## Computed values for crystals that contain gold: density and density of states near the Fermi level

Calculations with LAK in VASP 6.6.1 give the density and density of states near the Fermi level for each of the 8 crystals that contain gold in the table.

```
crystal     structure  density (g/cm³)  DOS within 0.2 eV of the Fermi level (states/eV per atom)
AuW         CsCl type           18.610                                                        1.2
ThAu             Cmcm           12.953                                                        1.1
ZrAu           P4/nmm           11.405                                                        0.5
NbAu2          P6/mmm           14.902                                                        0.3
Al2Au    antifluorite            7.572                                                        0.3
LiCuAu           Imma            8.695                                                        0.3
Mg5Au             R32            4.390                                                        0.3
Li2AuSb         F-43m            7.523                                                        0.1
```

There is a general trend in the table. When the density of states near the Fermi level is higher, the density is in most cases higher as well. An exception can be seen in ZrAu and NbAu2. With a density of states near the Fermi level of 0.5 states/eV per atom against 0.3 states/eV per atom, ZrAu has the higher density of states near the Fermi level, and still its density is lower: 11.405 g/cm³ against 14.902 g/cm³ for NbAu2. With 1.2 states/eV per atom, the density of states near the Fermi level of AuW is the highest in the table. The density of states near the Fermi level of Li2AuSb, 0.1 states/eV per atom, is the lowest.